The table lists the volume per atom and density of 8 crystals that contain arsenic, calculated with SevenNet-l3i5 in SevenNet. Mean atomic masses are obtained from the chemical formula, not from the calculations.

\begin{tabular}{lrrr}
\hline
crystal & mean atomic mass (u) & volume per atom (Å³) & density (g/cm³) \\
\hline
Al2InAsP2 (P3m1) & 50.9 & 23.370 & 3.620 \\
Nb4AsP3 (C2) & 67.4 & 16.558 & 6.763 \\
NiAs2 (Pa-3) & 69.5 & 16.155 & 7.145 \\
Ni2SbAs (P-6m2) & 78.5 & 16.117 & 8.090 \\
GaIn4As4P (I4mm) & 86.0 & 22.943 & 6.222 \\
In4As3P (Amm2) & 89.4 & 28.866 & 5.141 \\
In2SbAs (P4mm) & 106.6 & 27.422 & 6.454 \\
In3Sb2As (C222\_1) & 110.5 & 34.175 & 5.368 \\
\hline
\end{tabular}

- Ni2SbAs shows the highest density in the table, 8.090 g/cm³, while Al2InAsP2 shows the lowest, 3.620 g/cm³.
- The volume per atom and the density tend to run in opposite directions: a larger volume per atom usually comes with a lower density.
- In3Sb2As and Al2InAsP2 run against this tendency. The volume per atom is 34.175 Å³ for In3Sb2As and 23.370 Å³ for Al2InAsP2, but the density of In3Sb2As, 5.368 g/cm³, is higher than that of Al2InAsP2, 3.620 g/cm³.
- Because its mean atomic mass of 110.5 u exceeds the 50.9 u of Al2InAsP2, In3Sb2As has the higher density, although its volume per atom is larger.
- Crystals that contain indium, 5 in this table, reach a mean density of 5.361 g/cm³. The remaining crystals have a mean of 7.333 g/cm³.
- Although the volume per atom of Al2InAsP2 (23.370 Å³) is close to that of GaIn4As4P (22.943 Å³), their density differs clearly: 3.620 g/cm³ against 6.222 g/cm³.